Crystals of space group F-43m that contain oxygen: formation energy and Young's modulus

The table lists the formation energy and Young's modulus of 6 crystals of space group F-43m that contain oxygen, calculated with LDA in VASP.

```
crystal     formation energy (eV/atom)  Young's modulus (GPa)
BaSrTiSnO6                      -3.082                  271.4
BaSrZrTiO6                      -3.617                  268.8
Zn4WO7                          -1.904                  102.2
Zn4SO7                          -1.255                   97.6
Zn4TeO7                         -1.534                   95.5
Zn4SeO7                         -1.269                   85.5
```

Crystals with a higher Young's modulus mostly have a lower formation energy. The trend fails for BaSrTiSnO6 against BaSrZrTiO6. With the higher Young's modulus (271.4 GPa against 268.8 GPa), BaSrTiSnO6 has the higher formation energy (-3.082 eV/atom against -3.617 eV/atom). At the extremes of formation energy stand Zn4SO7 with -1.255 eV/atom and BaSrZrTiO6 with -3.617 eV/atom.